Elastic constant C11 and Fermi velocity of crystals of two elements: calculated values

Calculations with LDA in GPAW were made for 8 crystals of two elements, and the elastic constant C11 and Fermi velocity obtained from them are listed below.

```
crystal   structure  C11 (GPa)  mean Fermi velocity (×10⁵ m/s)
GaTe      rock salt        118                           11.85
CoSi2      fluorite        274                            7.66
ScGe      rock salt        208                            5.30
TiOs      CsCl type        517                            7.84
TiN       rock salt        695                            7.41
VAu3     Cu3Au type        195                            2.79
Li3Ag         Fm-3m         34                            7.27
CoBi      NiAs type        205                            4.48
```

The values of the Fermi velocity spanned the range between VAu3, with 2.79 ×10⁵ m/s, and GaTe, with 11.85 ×10⁵ m/s. No clear relation between the elastic constant C11 and the Fermi velocity appeared in this table.